Below are r2SCAN+D4 values of shear modulus, elastic constant C11 and longitudinal speed of sound for 9 crystals of two elements, all calculated with VASP.

| crystal | shear modulus (GPa) | C11 (GPa) | longitudinal speed of sound (km/s) |
|---|---|---|---|
| GaP (zinc blende) | 58.8 | 144.55 | 6.40 |
| InN (zinc blende) | 54.9 | 179.16 | 5.59 |
| AlP (zinc blende) | 52.1 | 139.61 | 8.27 |
| CdS (rock salt) | 37.2 | 139.43 | 4.77 |
| InP (zinc blende) | 34.9 | 98.47 | 4.93 |
| GaSb (zinc blende) | 31.8 | 85.19 | 4.16 |
| LaBi (rock salt) | 30.1 | 126.25 | 3.41 |
| ZnTe (zinc blende) | 23.2 | 70.33 | 3.79 |
| Ga2Au (antifluorite) | 8.0 | 101.40 | 3.16 |

- Across the table, a higher shear modulus and a higher longitudinal speed of sound generally occur together.
- Exceptions exist. One is GaP, whose shear modulus of 58.8 GPa is higher than the 52.1 GPa of AlP, while its longitudinal speed of sound of 6.40 km/s is lower than the 8.27 km/s of AlP.
- Ga2Au sits at the bottom of the shear modulus range with 8.0 GPa, and GaP at the top with 58.8 GPa.